## On the maximum atomic spin moment and gap between filled and empty levels of point defects in crystals that contain oxygen

Calculated values of the maximum atomic spin moment and gap between filled and empty levels are given below for 7 point defects in crystals that contain oxygen. They were obtained with HSE06@PBE, using GPAW 26.7.0. The structures used here had previously been relaxed with r2SCAN.

```
crystal    crystal structure                            defect  max. spin moment of an atom (μB)  gap between filled and empty levels (eV)
SiGe3O8                   C2                          16.7% Bi                             0.185                                      1.56
HfGeO4                I4_1/a         P-doped, cell of 24 atoms                             0.241                                      1.67
Si2N2O                Cmc2_1       N vacancy, cell of 29 atoms                             0.182                                      1.71
Na2PHO4                 P2_1        Cl-doped, cell of 32 atoms                             0.246                                      2.01
BaSrHf2O6               Cmmm  O interstitial, cell of 31 atoms                             0.703                                      2.68
MgCdS2O8                Amm2                           6.25% N                             0.274                                      2.97
InBO3                   R-3c                           4.17% N                             0.293                                      3.11
```

The maximum atomic spin moment tends to be larger where the gap between filled and empty levels is larger. The tendency does not hold for the N vacancy in Si2N2O and SiGe3O8 with 16.7% Bi. Here the N vacancy in Si2N2O has the larger gap between filled and empty levels (1.71 eV, against 1.56 eV for SiGe3O8 with 16.7% Bi), but its maximum atomic spin moment, 0.182 μB, is smaller than the 0.185 μB found for SiGe3O8 with 16.7% Bi. Among the crystals listed, InBO3 with 4.17% N has the largest gap between filled and empty levels, at 3.11 eV, whereas the smallest gap between filled and empty levels, 1.56 eV, belongs to SiGe3O8 with 16.7% Bi.